## Band gaps of crystals of three elements

For 8 crystals of three elements, the table gives the band gaps. These are calculated values, obtained with PBE in GPAW. The atomic positions and cell shapes come from an earlier relaxation with PBEsol. The mean atomic mass is fixed by the composition, so it is given here without any calculation.

```
crystal,structure,band gap (eV),mean atomic mass (u)
Na4AgCl5,Immm,2.731,37.71
Al4As3P,Amm2,1.292,45.46
Na2CuP,Cmcm,0.641,35.12
Ba4As2O,I4/mmm,0.611,102.17
ReW3O12,Amm2,0.000,58.11
TiZn2Pd,P4/mmm,0.000,71.26
Co5CuPt2,P3m1,0.000,93.55
Ag2AuBr3,P-3m1,0.000,108.74
```

In most of the table, the mean atomic mass falls as the band gap rises, so that a larger band gap tends to come with a lower mean atomic mass. Ba4As2O and ReW3O12 go against this. Although Ba4As2O has the larger band gap of the two (0.611 eV and 0.000 eV), its mean atomic mass of 102.17 u is higher than the 58.11 u of ReW3O12. Band gaps calculated with PBE are usually smaller than measured ones.